## Table of volume per atom and Fermi velocity: crystals of space group P4/mmm that contain selenium

Listed below are volume per atom and Fermi velocity of 12 crystals of space group P4/mmm that contain selenium. All values were calculated with r2SCAN using the unnamed plane-wave code.

\begin{tabular}{lrr}
\hline
crystal & volume per atom (Å³) & mean Fermi velocity (×10⁵ m/s) \\
\hline
ZnPtTeSe & 20.34 & 10.98 \\
CdPtTeSe & 22.25 & 9.93 \\
ZnPbSeS & 23.40 & 7.76 \\
GaAgTeSe & 22.74 & 8.42 \\
In2TeSe & 27.83 & 9.01 \\
GaCuTeSe & 20.46 & 7.37 \\
HgPtTeSe & 22.41 & 9.08 \\
GaInTeSe & 25.81 & 9.47 \\
HgPbSeS & 25.27 & 7.37 \\
CuPbSe2 & 23.21 & 5.23 \\
CaCuSe2 & 22.97 & 7.49 \\
LiInSe2 & 21.42 & 2.87 \\
\hline
\end{tabular}

The volume per atom is largest for In2TeSe and smallest for ZnPtTeSe. Across these crystals, volume per atom and Fermi velocity appear unrelated. ZnPtTeSe and GaCuTeSe match in volume per atom (20.34 Å³ against 20.46 Å³) but not in Fermi velocity (10.98 ×10⁵ m/s against 7.37 ×10⁵ m/s). In the series ZnPtTeSe 20.34 Å³, CdPtTeSe 22.25 Å³, HgPtTeSe 22.41 Å³, one element moves down its group and the volume per atom rises each time. The 3 crystals that contain indium have a mean volume per atom of 25.02 Å³, the others one of 22.56 Å³.